Calculation setup: PBEsol, code VASP. The table gives densities of states near the Fermi level for 10 crystals that contain magnesium. The input structures are PBE-relaxed. Mean atomic mass is fixed by composition and is listed for reference, not as a result.

```
crystal,DOS within 0.2 eV of the Fermi level (states/eV per atom),mean atomic mass (u)
MgCd (Pmma),0.345,68
LaMgBiSb (P4/nmm),0.516,123
MgCuNCl (I-4m2),0.768,34
YMgBiSb (P4/nmm),0.543,111
MgAl2GeC (P3m1),0.208,33
SrMgH4 (P4/mmm),0.059,19
Ca6MgAu (C2/m),1.147,58
MgCoSn2H6 (Amm2),0.224,33
MgCuPCl (I-4m2),0.465,39
SrMgVO4 (I4mm),0.335,32
```

Crystals with a higher density of states near the Fermi level tend to have a higher mean atomic mass as well, though not without exceptions. Compare MgCuNCl with MgCd: density of states near the Fermi level 0.768 states/eV per atom against 0.345 states/eV per atom, so MgCuNCl has the higher density of states near the Fermi level. Its mean atomic mass, 34 u, is still lower than the 68 u of MgCd. The highest density of states near the Fermi level in the table belongs to Ca6MgAu (1.147 states/eV per atom), the lowest to SrMgH4 (0.059 states/eV per atom).